Data set: band gaps of crystals that contain sodium

We calculate the band gaps of 11 crystals that contain sodium with r2SCAN, running VASP, and collect the results in this table. The calculations start from structures already relaxed with PBEsol. Unlike the other columns, the mean atomic mass follows from the formula rather than from the calculations.

```
crystal       structure  band gap (eV)  mean atomic mass (u)
RbNaTa4O12        F-43m          0.000                 56.90
NaNbNCl           P-6m2          0.000                 41.34
Na2YBiSb         P4/nmm          0.000                 93.13
NaAu2N           P4/mmm          0.000                107.73
NaMo2O4        I4_1/amd          0.000                 39.84
Na2Li2ScNbN4         Pm          1.282                 25.38
NaH2N               I-4          2.513                  9.75
Na2La2Ti3O10     I4/mmm          2.544                 36.91
Na2ScInF6         Fm-3m          2.652                 31.97
Na2SbPN4            I-4          2.809                 31.84
NaScZr2O6         I-42m          3.573                 34.64
```

- Averaged over the 3 crystals that contain scandium, the band gap comes to 2.502 eV. The other crystals give a mean of 0.983 eV.
- The mean atomic mass and the band gap tend to move in opposite directions: a higher mean atomic mass usually comes with a smaller band gap.
- NaScZr2O6 and NaH2N run against this tendency: NaScZr2O6 has the higher mean atomic mass (34.64 u against 9.75 u), yet its band gap is larger (3.573 eV against 2.513 eV).

These calculations do not show whether all of these crystals can be made, and some exist only on paper.